## Memo on mean nearest-neighbour distance and maximum zone-centre phonon frequency without LO shift of crystals that contain antimony

The table below lists the mean nearest-neighbour distance and maximum zone-centre phonon frequency without LO shift of 6 crystals that contain antimony, which I calculated with PET-MAD-S 1.6 in UPET. Unlike the calculated columns, the mean atomic mass needs nothing beyond the formula.

```
crystal            mean nearest-neighbour distance (Å)  max. phonon at Γ, no LO shift (cm⁻¹)  mean atomic mass (u)
In4Sb2AsP (P3m1)                                 2.675                                 302.3                 101.1
SbAsTe2Se (Imm2)                                 2.877                                 181.3                 106.2
AlGaIn2Sb4 (R3m)                                 2.705                                 310.1                 101.7
SrHfCu2Sb4 (P4mm)                                2.856                                 182.7                 110.0
GeSb2Te3Se (Imm2)                                2.775                                 175.8                 111.1
In3SbAs2 (P3m1)                                  2.667                                 210.9                 102.7
```

- In general, a higher maximum zone-centre phonon frequency without LO shift goes with a lower mean atomic mass in this set, with some exceptions.
- Not every crystal fits. Compared with In4Sb2AsP, AlGaIn2Sb4 has a higher maximum zone-centre phonon frequency without LO shift (310.1 cm⁻¹ versus 302.3 cm⁻¹) but a higher mean atomic mass (101.7 u versus 101.1 u).
- I split the table into the 3 crystals that contain indium and the remainder. The mean maximum zone-centre phonon frequency without LO shift is 274.4 cm⁻¹ in the first group and 179.9 cm⁻¹ in the second.